# Crystals of space group I4/mmm that contain fluorine: densities

This entry lists 13 crystals of space group I4/mmm that contain fluorine together with their densities, which I obtained from PBE calculations in VASP. Unlike the other columns, the mean atomic mass needs no calculation, since the formula fixes it.

```
crystal  density (g/cm³)  mean atomic mass (u)
Pb2F                  10                 144.5
Si2NF2                 3                  21.6
CuPd2F                 8                  73.8
Zr2F                   5                  67.1
HfF2                  10                  72.2
Y2Si2F                 4                  50.6
Lu2SiF2                8                  83.2
Zr3F2                  6                  62.3
Si2GeF4                3                  29.3
Ni3F                   7                  48.8
TaMn2F2                9                  65.8
LaO2F2                 5                  41.8
WF3                   10                  60.2
```

As a rule, a higher mean atomic mass goes with a higher density in this table. Compare CuPd2F with WF3: the first has the higher mean atomic mass (73.8 u against 60.2 u) and still the lower density (8 g/cm³ against 10 g/cm³). Although the atoms of CuPd2F are heavier than those of WF3, CuPd2F is the less dense crystal. Its volume per atom, 15.5 Å³, is large enough compared with 10.2 Å³ to outweigh the extra mass. Zr2F and TaMn2F2 are almost equal in mean atomic mass, at 67.1 u and 65.8 u. Their densities, 5 g/cm³ and 9 g/cm³, are not. I get a mean density of 4 g/cm³ for the 4 crystals that contain silicon and 8 g/cm³ for the remaining ones.